**Defect formation energy, maximum gap near the Fermi level and outward shift of the neighbours of lead vacancies**

For 7 lead vacancies, the defect formation energy, maximum gap near the Fermi level and outward shift of the neighbours were calculated with r2SCAN+rVV10 using the unnamed code, and the results are collected in the table.

| crystal | crystal structure | defect | defect formation energy (eV) | max. gap near the Fermi level (eV) | mean outward shift of neighbours (Å) |
|---|---|---|---|---|---|
| CdPbPF | P4/nmm | Pb vacancy, cell of 31 atoms | 1.994 | 1.18 | 0.18 |
| ZrTiPb2O6 | P4mm | Pb vacancy, cell of 29 atoms | 4.725 | 1.72 | -0.01 |
| PbTiO3 | P4mm | Pb vacancy, +2% biaxial strain in the (001) plane, cell of 39 atoms | 5.308 | 2.18 | 0.09 |
| Pb7TeSeS5 | R3m | Pb vacancy (site 4 of 7), cell of 41 atoms | 2.498 | 0.75 | 0.08 |
| ScNbPb2O6 | Amm2 | Pb vacancy, cell of 29 atoms | 4.739 | 1.89 | 0.24 |
| Ti2SnPb3O9 | Cm | Pb vacancy (3-fold site), cell of 44 atoms | 4.803 | 2.04 | 0.13 |
| CdPbSeS | R3m | Pb vacancy, cell of 27 atoms | 2.719 | 1.67 | -0.30 |

A higher defect formation energy tended to go with a larger maximum gap near the Fermi level in this set. The tendency did not hold for the Pb vacancy in Pb7TeSeS5 and the Pb vacancy in CdPbPF. Although the defect formation energy of the Pb vacancy in Pb7TeSeS5 was higher (2.498 eV, compared with 1.994 eV), its maximum gap near the Fermi level came out smaller (0.75 eV, compared with 1.18 eV). We compared the 4 crystals that contain oxygen with the rest: their mean maximum gap near the Fermi level was 1.96 eV, compared with 1.20 eV for the others. The Pb vacancy in PbTiO3 gave the largest maximum gap near the Fermi level of all the crystals listed (2.18 eV), and the Pb vacancy in Pb7TeSeS5 gave the smallest maximum gap near the Fermi level (0.75 eV).

The defect energies were for neutral defects, with atoms added or removed by exchange with the pure elements.